Effective electron mass and minimum direct gap of crystals of four elements: calculated values

Listed below are 11 crystals of four elements with their effective electron mass and minimum direct gap, calculated in GPAW 26.7.0 at the PBE level. The calculations do not determine the mean atomic mass, which the formula gives.

```
crystal     structure  electron mass (mₑ)  mean atomic mass (u)  minimum direct gap (eV)
GaCuSeS            Cc                0.07                  61.1                      0.3
Al2GaPN2           Cm                0.32                  30.4                      0.3
TlBiSeS          C2/m                0.14                 131.1                      0.4
GaCo4AuS8       F-43m                0.49                  54.2                      0.6
Sr2InAgO4      P4/mmm                0.31                  57.7                      1.7
Ca2MgZn3O6         R3                0.26                  33.0                      1.7
NaNbBi2O6        P4mm                0.43                  63.0                      1.8
ZrTiPb2O6        Imm2                0.94                  64.9                      2.8
HfSi2SnO8          C2                0.93                  40.1                      3.4
Ca4B3SbO10         Cm                0.90                  26.4                      3.7
Mg2ZrSiO6          R3                0.92                  26.4                      4.7
```

A mean minimum direct gap of 2.8 eV is found for the 7 crystals that contain oxygen, compared with 0.4 eV for the rest. The minimum direct gap and the effective electron mass tend to rise together: where the minimum direct gap is larger, the effective electron mass is mostly larger as well.

Compared with Al2GaPN2, Ca2MgZn3O6 has a larger minimum direct gap (1.7 eV against 0.3 eV) but an effective electron mass that is smaller (0.26 mₑ against 0.32 mₑ). This pair runs against the tendency. The comparison of Ca4B3SbO10 with ZrTiPb2O6 gives a further exception. Although the minimum direct gap of Ca4B3SbO10 is larger (3.7 eV against 2.8 eV), its effective electron mass is smaller than that of ZrTiPb2O6 (0.90 mₑ against 0.94 mₑ). Calculations of this kind do not show whether all of these crystals can be made. Some exist only on paper.